The following table collects shear modulus, maximum zone-centre phonon frequency without LO shift and elastic constant C44 for 16 crystals of space group I4_1/amd. These are calculated values, obtained with PET-OMAD-S using UPET. The mean atomic mass in the table is not a result of the calculations. It follows directly from the formula.

| crystal | shear modulus (GPa) | mean atomic mass (u) | max. phonon at Γ, no LO shift (cm⁻¹) | C44 (GPa) |
|---|---|---|---|---|
| Sn | 12 | 119 | 130.1 | 17.0 |
| Si | 46 | 28 | 341.1 | 56.5 |
| LiAg | 22 | 57 | 362.3 | 36.9 |
| YVS4 | 18 | 45 | 505.9 | 19.5 |
| ZrHfN2 | 146 | 74 | 529.8 | 107.1 |
| HfNbC2 | 156 | 74 | 609.8 | 117.1 |
| MoB | 175 | 53 | 658.9 | 184.4 |
| SnO2 | 45 | 50 | 718.6 | 29.0 |
| CrB | 202 | 31 | 831.4 | 199.8 |
| LaVO4 | 30 | 42 | 842.2 | 20.1 |
| YAsO4 | 57 | 38 | 850.9 | 60.7 |
| YVO4 | 49 | 34 | 888.7 | 43.1 |
| ZrTiO4 | 55 | 34 | 892.0 | 32.6 |
| CaWO4 | 27 | 48 | 956.0 | 20.5 |
| ZrSiO4 | 99 | 31 | 985.5 | 101.4 |
| LuPO4 | 69 | 45 | 1014.6 | 51.4 |

Of all the crystals listed, CrB has the highest elastic constant C44, at 199.8 GPa. The lowest elastic constant C44 belongs to Sn, at 17.0 GPa. Crystals with a higher shear modulus tend to have a higher elastic constant C44 as well.

We should not read too much into this tendency. For SnO2 the shear modulus is 45 GPa and for LiAg it is 22 GPa, so SnO2 has the higher shear modulus. Its elastic constant C44, however, is lower, at 29.0 GPa against 36.9 GPa. The 3 crystals that contain vanadium have a mean elastic constant C44 of 27.6 GPa, while the others average 78.0 GPa.